## Point defects in crystals that contain sulfur and their calculated distance to the site's neighbours, maximum gap near the Fermi level and change in volume per atom

For this numerical experiment the distance to the site's neighbours, maximum gap near the Fermi level and change in volume per atom of 16 point defects in crystals that contain sulfur were calculated with r2SCAN, using VASP, and the results are collected in the following table.

```
crystal    crystal structure                      defect  mean distance to neighbours (Å)  max. gap near the Fermi level (eV)  change in volume (%)
Zn3Al2S6                  R3  Cl-doped, cell of 33 atoms                             2.41                                2.81                  1.84
InS                     Pnnm  Sn-doped, cell of 32 atoms                             2.68                                1.00                 -0.96
Zn2SeS                 P-4m2  Cd-doped, cell of 32 atoms                             2.52                                2.09                  1.64
Pb8SeS7                 P2/m                    6.25% Sb                             2.90                                0.77                  0.25
Zn3CdHgS5                R3m                    11.1% Ga                             2.36                                0.75                  1.73
AlCuS2                 I-42d  Pb-doped, cell of 32 atoms                             2.65                                1.72                  3.51
Cd4Se3S                P-43m  In-doped, cell of 32 atoms                             2.62                                1.00                  1.11
PdS                   P4_2/m  In-doped, cell of 32 atoms                             2.58                                0.22                  2.27
K2Sb4S7                 C2/c  Pb-doped, cell of 26 atoms                             2.86                                1.57                  0.13
AlGaTeS2                Imm2   I-doped, cell of 30 atoms                             2.65                                1.66                  1.90
Sr4Te3S                Pm-3m   K-doped, cell of 32 atoms                             3.35                                2.37                  0.35
PbSbS2Br                C2/m  Cl-doped, cell of 30 atoms                             3.01                                1.27                  3.16
PtS                 P4_2/mmc                     12.5% P                             2.29                                0.54                  0.09
TiSn3S8                 R-3m  Br-doped, cell of 24 atoms                             2.85                                0.98                  1.96
AlPS4                    I-4                    12.5% Ge                             2.21                                2.72                  0.41
AlAgS2                 I-42d  Ti-doped, cell of 32 atoms                             2.35                                1.25                  0.92
```

At the upper end of the change in volume per atom values stands Pb-doped AlCuS2 with 3.51 %, and at the lower end stands Sn-doped InS with -0.96 %. The values of maximum gap near the Fermi level give no useful indication of the change in volume per atom within this set of crystals. A close match in maximum gap near the Fermi level between Cl-doped PbSbS2Br and Ti-doped AlAgS2, 1.27 eV compared with 1.25 eV, does not carry over to the change in volume per atom, which is 3.16 % for the former and 0.92 % for the latter.